This table collects calculated band gaps for 7 crystals of four elements, obtained with HSE06 as implemented in VASP. With PBE, the crystal structures had been relaxed prior to the calculations reported here. From the formula alone follows the mean atomic mass, so this column is not a calculated result.

```
crystal             band gap (eV)  mean atomic mass (u)
ScBiTeO2 (I4mm)              1.10                    83
MgGeSn2O6 (R3)               3.00                    43
B6Sb3AsP2 (P31m)             0.90                    47
Mn2BiSbO6 (R3)               0.00                    54
NaLi2Cu3Cl6 (P31m)           3.11                    37
ScInSi2O7 (C2)               5.26                    30
Ga2In2SbP3 (R3m)             0.32                    73
```

Where the mean atomic mass is higher, the band gap is in most cases smaller. This does not hold for ScBiTeO2 and Mn2BiSbO6. The mean atomic mass of ScBiTeO2 is higher (83 u against 54 u), while its band gap is larger (1.10 eV against 0.00 eV). The band gap ranges from 0.00 eV for Mn2BiSbO6 to 5.26 eV for ScInSi2O7. Averaged over the 3 crystals that contain antimony, the band gap is 0.41 eV, compared with 3.12 eV for the rest.